A table of 15 crystals of space group Immm is given below, with the mean nearest-neighbour distance and minimum optical phonon frequency of each. These quantities were computed with PBEsol, and VASP was used for the calculations.

```
crystal    mean nearest-neighbour distance (Å)  min. optical phonon at Γ (cm⁻¹)
Hf2GeO6                                  2.110                             -290
SrCd2O3                                  2.283                             -134
CoP4                                     2.309                              -91
Ag2PdO2                                  2.121                               32
Rb2PtS2                                  2.756                               60
KNa2Cl3                                  2.820                               72
Ca2CdPd2                                 2.811                               73
RbO                                      2.148                               91
Hf2AlSi2                                 2.546                               92
BaS2                                     2.458                               96
Ca3Al2Si2                                2.762                               99
Sr2CuO3                                  2.123                              120
Nb2NiSi2                                 2.408                              121
NbPd2                                    2.776                              137
Si3GeO8                                  1.781                              201
```

Of all crystals in the table, Si3GeO8 has the highest minimum optical phonon frequency, 201 cm⁻¹, while Hf2GeO6 has the lowest minimum optical phonon frequency, -290 cm⁻¹. In this table, minimum optical phonon frequency and mean nearest-neighbour distance are not related in any clear way. A mean minimum optical phonon frequency of 128 cm⁻¹ is found for the 4 crystals that contain silicon, and one of 15 cm⁻¹ for all the others.

When the phonon frequencies are read from this table, any negative value is to be understood as an imaginary frequency. A structure with an imaginary frequency is not stable in this form.